The following table contains calculated values: the maximum gap near the Fermi level and distance to the site's neighbours of 6 point defects in crystals that contain sulfur, obtained with PBE+D3 in CP2K 2026.2.

```
crystal      crystal structure                                                                defect  max. gap near the Fermi level (eV)  mean distance to neighbours (Å)
ZnS                zinc blende                                                                 25% P                                 2.0                             2.31
Cu3AsS4                 Pmn2_1                                            Se-doped, cell of 32 atoms                                 1.0                             2.40
Bi2Sb2Se3S3                 Pm                                                               8.33% P                                 1.0                             2.70
Sb2S3                     R-3m  As-doped, −0.5% biaxial strain in the (0001) plane, cell of 35 atoms                                 0.4                             2.86
Ge2SeS3                      –                                     As-doped, sheet, cell of 36 atoms                                 0.3                             2.70
HgS                     P3_221                                            Tl-doped, cell of 24 atoms                                 0.3                             2.77
```

As the distance to the site's neighbours increases, the maximum gap near the Fermi level mostly decreases. Compare As-doped Sb2S3 with As-doped Ge2SeS3. The distance to the site's neighbours is larger for As-doped Sb2S3 (2.86 Å, against 2.70 Å), while the maximum gap near the Fermi level of As-doped Sb2S3 is larger (0.4 eV, against 0.3 eV).